Values of lattice parameter b and mean nearest-neighbour distance for 14 crystals of space group Immm that contain nitrogen are given below. They were calculated with UPET at the PET-OMAD-S level.

<table>
<tr><th>crystal</th><th>b (Å)</th><th>mean nearest-neighbour distance (Å)</th></tr>
<tr><td>Hf2Ti5N7</td><td>4.309</td><td>2.119</td></tr>
<tr><td>ZrV4N5</td><td>4.165</td><td>2.022</td></tr>
<tr><td>Nb3CN2</td><td>4.370</td><td>2.158</td></tr>
<tr><td>YGa2N3</td><td>4.662</td><td>2.124</td></tr>
<tr><td>Hf2Nb3CN4</td><td>4.401</td><td>2.194</td></tr>
<tr><td>Zr2Nb3CN4</td><td>4.431</td><td>2.197</td></tr>
<tr><td>La3Mo2N3O4</td><td>3.989</td><td>2.131</td></tr>
<tr><td>YSc2N3</td><td>4.625</td><td>2.254</td></tr>
<tr><td>YSc2In2N5</td><td>4.681</td><td>2.273</td></tr>
<tr><td>Lu2Sc3N5</td><td>4.554</td><td>2.248</td></tr>
<tr><td>Sc2InN3</td><td>4.542</td><td>2.221</td></tr>
<tr><td>Y2Sc3N5</td><td>4.653</td><td>2.273</td></tr>
<tr><td>Sc3Al2N5</td><td>4.388</td><td>2.104</td></tr>
<tr><td>TaNb2CN2</td><td>4.379</td><td>2.159</td></tr>
</table>

Crystals with a larger mean nearest-neighbour distance mostly have a larger lattice parameter b as well. Zr2Nb3CN4 and YGa2N3 go against this tendency. Zr2Nb3CN4 has the larger mean nearest-neighbour distance of the two (2.197 Å against 2.124 Å). Yet its lattice parameter b is smaller: 4.431 Å against 4.662 Å. Another case is La3Mo2N3O4 compared with Sc3Al2N5. La3Mo2N3O4 has the larger mean nearest-neighbour distance of the two, 2.131 Å, while Sc3Al2N5 has 2.104 Å. However, the lattice parameter b of La3Mo2N3O4 is 3.989 Å, which is smaller than the value for Sc3Al2N5, 4.388 Å. Not all of these crystals are known to be makeable. The calculations do not settle this, and some exist only on paper.